### Table of minimum direct gap and volume per atom for a set of crystals that contain oxygen

This table brings together the minimum direct gap and volume per atom of 9 crystals that contain oxygen. The numbers come from calculations with MS-B86bl in VASP. The mean atomic mass listed for each crystal is fixed by its formula and is not an outcome of the calculations.

```
crystal          minimum direct gap (eV)  volume per atom (Å³)  mean atomic mass (u)
SiSn6O8 (F-43m)                     1.86                  18.8                  57.9
YInCO (P6_3mc)                      1.25                  15.9                  57.9
YScCO (P6_3mc)                      1.54                  15.7                  40.5
WO3 (P6/mmm)                        1.47                  15.3                  58.0
WO3 (ReO3 type)                     1.74                  14.0                  58.0
YAlCO (P6_3mc)                      2.39                  13.6                  36.0
HfO2 (P4_2/nmc)                     5.07                  11.2                  70.2
HfO2 (Pnma)                         3.69                   9.9                  70.2
BeO (P4_2/mnm)                      7.58                   7.3                  12.5
```

On the whole, the minimum direct gap and the volume per atom run against each other: where the minimum direct gap is larger, the volume per atom tends to be smaller. An exception to this trend shows up with SiSn6O8 and WO3 (P6/mmm). Although SiSn6O8 has the larger minimum direct gap of the two (1.86 eV against 1.47 eV), its volume per atom is larger, at 18.8 Å³ against 15.3 Å³.